The table lists density, formation energy and lattice parameter a for 10 crystals of space group R3m that contain carbon, calculated with LDA in Quantum ESPRESSO. The mean atomic mass is derived from the composition alone, not from the calculations.

```
crystal,density (g/cm³),mean atomic mass (u),formation energy (eV/atom),a (Å)
ZrNbC,7.3,65,-0.56,3.190
SiC,3.3,20,-0.28,3.059
ZrHfCN,10.4,74,-1.64,3.221
Zr2Hf2C3N,10.2,74,-1.32,3.245
TiNbC,6.5,51,-0.60,3.073
Zr3C2,6.6,60,-0.78,3.297
Zr3CN,6.9,60,-1.29,3.265
HfNbC,10.8,94,-0.59,3.165
Hf2Mo2C3N,11.6,75,-0.76,3.121
TiSi4C5,3.5,22,-0.19,3.091
```

The lattice parameter a ranges from 3.059 Å for SiC to 3.297 Å for Zr3C2. Crystals with a higher formation energy mostly have a smaller lattice parameter a.

The trend breaks for Zr3C2 and ZrHfCN. Although the formation energy of Zr3C2 is higher, at -0.78 eV/atom against -1.64 eV/atom, its lattice parameter a of 3.297 Å is larger than the 3.221 Å of ZrHfCN. For the remaining entries the mean lattice parameter a is 3.102 Å, against 3.244 Å for the 5 that contain zirconium.